# Formation energy and volume per atom of crystals that contain cadmium

Using VASP 6.6.1 with r2SCAN, we computed the formation energy and volume per atom of 15 crystals that contain cadmium. The table gives the values. Unlike the other columns, the mean atomic mass followed directly from the formula.

```
crystal            formation energy (eV/atom)  mean atomic mass (u)  volume per atom (Å³)
CdCu2GeS4 (Ama2)                      -0.4151                 55.05                 20.14
Ga2Cd4AgAuO8 (C2)                     -1.1601                 63.87                 15.08
CdPb3Te4 (I4/mmm)                     -0.4635                155.55                 33.24
Li2CdGe (Heusler)                     -0.2543                 49.73                 16.35
Mg2ZnCdTe4 (Cm)                       -0.8010                 92.10                 32.78
CdHgSn2Se2 (Pccm)                     -0.2356                118.06                 26.97
ZnCdO2 (R3m)                          -1.3588                 52.45                 14.02
Cd7Pd3 (Im-3m)                        -0.2036                110.61                 21.02
Cd2SiSnAs4 (Ama2)                     -0.1602                 83.91                 26.26
Cd2SeS (Pmmn)                         -0.6731                 83.96                 21.68
CdGeO3 (R-3)                          -1.6617                 46.61                 11.42
CdCO3 (Pnma)                          -1.4904                 34.48                 11.92
ZrCd3 (I4/mmm)                        -0.0882                107.11                 21.08
Cd2Ge2Bi2AsP (P1)                      0.0335                111.74                 28.78
Cd8Te5Se3 (Pm)                        -0.6181                110.89                 32.79
```

As a tendency, a higher mean atomic mass went with a larger volume per atom in this table. Cd7Pd3 and Cd2SiSnAs4 went against the tendency. The mean atomic mass was higher for Cd7Pd3 (110.61 u) than for Cd2SiSnAs4 (83.91 u), while the volume per atom of Cd7Pd3 (21.02 Å³) was smaller than that of Cd2SiSnAs4 (26.26 Å³). Cd7Pd3 and Cd8Te5Se3 were close in mean atomic mass, at 110.61 u and 110.89 u, yet far apart in volume per atom, at 21.02 Å³ and 32.79 Å³.

These calculations said nothing about whether each crystal can be made. Some are known only on paper.